## Density of states near the Fermi level, maximum atomic spin moment and work function of films with (110) faces

This table holds the density of states near the Fermi level, maximum atomic spin moment and work function that I calculated for 11 films with (110) faces. The calculations were done with LDA in CP2K 2026.2. The crystal structures were relaxed beforehand with PBEsol.

```
crystal        crystal structure                    film  DOS within 0.2 eV of the Fermi level (states/eV per atom)  max. spin moment of an atom (μB)  work function (eV)
Zn2NiO3(110)                   –  9 Å, Ni at the surface                                                       0.40                               1.4                5.73
MnAl2Cu(110)              P4/mmm                   4.0 Å                                                       0.57                               3.4                4.60
MnNi2Ge(110)             Heusler                   8.1 Å                                                       0.62                               4.1                4.47
MnNi2Sb(110)             Heusler                   6.3 Å                                                       0.71                               4.1                4.53
MnNi2Sn(110)             Heusler                   4.2 Å                                                       0.78                               4.0                4.48
MnAlCdCu(110)               P4mm                   4.0 Å                                                       0.79                               3.7                4.52
FeCo(110)              CsCl type                   4.0 Å                                                       0.80                               2.9                4.55
FeNi3B2(110)                Fmm2                   3.6 Å                                                       0.86                               2.7                4.75
MnCo2Si(110)             Heusler                   3.9 Å                                                       0.90                               3.7                4.53
MnFeCoNi(110)               Pmm2                   4.0 Å                                                       1.01                               3.9                4.29
NiCu(110)              CsCl type                   7.9 Å                                                       1.36                               0.4                5.27
```

The largest value of work function in this set, 5.73 eV, is that of Zn2NiO3(110). The smallest, 4.29 eV, is that of MnFeCoNi(110). As a rule, the maximum atomic spin moment is smaller where the work function is larger, though not in every case. MnNi2Sb(110) and MnFeCoNi(110) are an exception. MnNi2Sb(110) has the larger work function (4.53 eV against 4.29 eV). Yet its maximum atomic spin moment is larger, at 4.1 μB against 3.9 μB. The 7 crystals that contain manganese have a mean work function of 4.49 eV. The others have a mean of 5.08 eV.